The table below gives the calculated ionisation energy and electron affinity of 7 films that contain oxygen, obtained with r2SCAN+D3(BJ)-ATM in the unnamed code.

```
crystal        crystal structure    film  ionisation energy (eV)  electron affinity (eV)
LaScO3(001)                 Pnma   5.6 Å                    5.78                     1.8
ThGeO4(001)               I4_1/a   5.7 Å                    6.89                     2.5
LaTaO4(010)                 P2/c  17.0 Å                    7.04                     2.6
SiO2(001)               P4_2/mnm   5.4 Å                    8.26                     3.1
ScHfTaO6(100)             P4_2nm   9.6 Å                    8.10                     3.9
NbVO5(010)                    Cm   3.7 Å                    7.15                     4.5
NbGaO4(010)                 P2/c  11.1 Å                    7.72                     4.5
```

In most cases a crystal with a larger electron affinity also has a higher ionisation energy. One exception is NbVO5(010), whose electron affinity of 4.5 eV is larger than the 3.1 eV of SiO2(001), whilst its ionisation energy, 7.15 eV, is lower than 8.26 eV.